Crystals of space group P-3m1 compared by elastic constant C13 and Poisson's ratio

The table below lists the elastic constant C13 and Poisson's ratio of 11 crystals of space group P-3m1, calculated with LDA in SIESTA.

| crystal | C13 (GPa) | Poisson's ratio |
|---|---|---|
| HfTiS4 | 9.3 | 0.20 |
| ZrTiS4 | 10.3 | 0.20 |
| SrMg2Bi2 | 22.5 | 0.23 |
| K2BaS2 | 26.3 | 0.30 |
| BaNa2S2 | 30.0 | 0.27 |
| ReSeS | 47.3 | 0.27 |
| BaAg2S2 | 55.3 | 0.37 |
| AlIn2As3 | 65.8 | 0.34 |
| MgCd2F6 | 108.8 | 0.38 |
| Ni2RuGe6 | 109.7 | 0.40 |
| TiVN2 | 247.4 | 0.24 |

As a rule, the Poisson's ratio and the elastic constant C13 go up together here, though not in every case. It does not hold for BaAg2S2 and TiVN2. Here the crystal with the higher Poisson's ratio, BaAg2S2 (0.37 against 0.24), is also the one whose elastic constant C13 is lower (55.3 GPa against 247.4 GPa). The elastic constant C13 ranges from 9.3 GPa for HfTiS4 up to 247.4 GPa for TiVN2.